## Crystals of space group Pn-3m: elastic constant C12, density and mean nearest-neighbour distance

The elastic constant C12, density and mean nearest-neighbour distance tabulated here were calculated for 12 crystals of space group Pn-3m. The calculations used PET-OMAD-S and were run in UPET 0.3.1. The mean atomic mass listed here requires no calculation beyond averaging the atomic masses in the formula.

```
crystal  C12 (GPa)  density (g/cm³)  mean nearest-neighbour distance (Å)  mean atomic mass (u)
Na2O         30.03              1.6                               2.1637                 20.66
Na2Se        10.61              1.7                               2.7006                 41.65
Cu2S         78.18              4.6                               2.1098                 53.05
Cu2Se        66.75              5.0                               2.2252                 68.69
Mg3Bi2       25.98              5.3                               2.9294                 98.17
Ag2Se        47.31              5.6                               2.4234                 98.24
Cu2O        124.30              6.3                               1.8294                 47.70
In2O         48.73              6.3                               2.1859                 81.88
Cd3Sb2       41.91              6.4                               2.8996                116.15
Ag2O         86.67              7.4                               2.0397                 77.25
Hg3As2       51.40              9.4                               2.7799                150.32
Au2Se        67.79              9.5                               2.3804                157.64
```

Crystals with a larger mean nearest-neighbour distance tend, on the whole, to have a lower elastic constant C12. One departure from the trend involves Hg3As2 and Na2O. The mean nearest-neighbour distance is 2.7799 Å for Hg3As2 and 2.1637 Å for Na2O, whereas the elastic constant C12 is 51.40 GPa and 30.03 GPa respectively, so the elastic constant C12 of Hg3As2 is higher despite its larger mean nearest-neighbour distance.